## Calculated density of states near the Fermi level and maximum atomic spin moment for point defects in crystals that contain sulfur

Here we look at 6 point defects in crystals that contain sulfur. For each one, the table gives the density of states near the Fermi level and maximum atomic spin moment as calculated with vdW-DF using SIESTA 5.4.2. The structures used here were relaxed beforehand with a different method, PBE+D3(BJ).

| crystal | crystal structure | defect | DOS within 0.4 eV of the Fermi level (states/eV per atom) | max. spin moment of an atom (μB) |
|---|---|---|---|---|
| VMoSeS3 | P3m1 | Nb-doped, cell of 24 atoms | 0.260 | 0.89 |
| NbWS4 | P-6m2 | V-doped, cell of 24 atoms | 0.327 | 1.00 |
| VWSeS3 | P3m1 | Se vacancy, cell of 23 atoms | 0.342 | 0.88 |
| VMoS4 | P-6m2 | P-doped, cell of 24 atoms | 0.386 | 0.90 |
| NbVW2S8 | Pmm2 | P-doped, cell of 24 atoms | 0.389 | 1.06 |
| VWTe2S2 | P3m1 | 12.5% Br | 0.448 | 0.49 |

Looking down the column, P-doped NbVW2S8 has the largest maximum atomic spin moment in the table (1.06 μB), while VWTe2S2 with 12.5% Br has the smallest (0.49 μB). Comparing density of states near the Fermi level and maximum atomic spin moment in this table, no clear relation between the two appears.